Here we have 17 crystals that contain aluminium, and the table gives their maximum zone-centre phonon frequency without LO shift and density of states near the Fermi level as we calculate them with WC in SIESTA.

```
crystal     structure  max. phonon at Γ, no LO shift (cm⁻¹)  DOS within 0.2 eV of the Fermi level (states/eV per atom)
AlB2           P6/mmm                                  1002                                                        0.1
CaAl2C2          P2/m                                   873                                                        0.3
Ta2Al3Co         R-3m                                   563                                                        0.8
ScAl2     cubic Laves                                   484                                                        0.6
LuAl2     cubic Laves                                   446                                                        0.6
YAl2      cubic Laves                                   407                                                        0.6
TaNbAl6          Cmmm                                   402                                                        0.1
Al2NiRu        P4/mmm                                   391                                                        0.4
Al2CoCu        P4/mmm                                   364                                                        0.5
Al2CoAg        P4/mmm                                   358                                                        0.3
TiAl3      Cu3Au type                                   355                                                        0.6
AlSn        NiAs type                                   333                                                        0.5
AlNiCu2         F-43m                                   330                                                        0.4
Al3Hg           P-6m2                                   326                                                        0.3
AlRu        CsCl type                                   319                                                        0.8
AlAuSn2         P-3m1                                   310                                                        0.4
AlGaBi2          P3m1                                   288                                                        0.0
```

If we plot density of states near the Fermi level against maximum zone-centre phonon frequency without LO shift for these crystals, we get no clear pattern. With 407 cm⁻¹ for YAl2 and 402 cm⁻¹ for TaNbAl6, the maximum zone-centre phonon frequency without LO shift barely differs, yet we get 0.6 states/eV per atom and 0.1 states/eV per atom for the density of states near the Fermi level. If we scan the maximum zone-centre phonon frequency without LO shift column, AlB2 comes out on top and AlGaBi2 ends up at the bottom.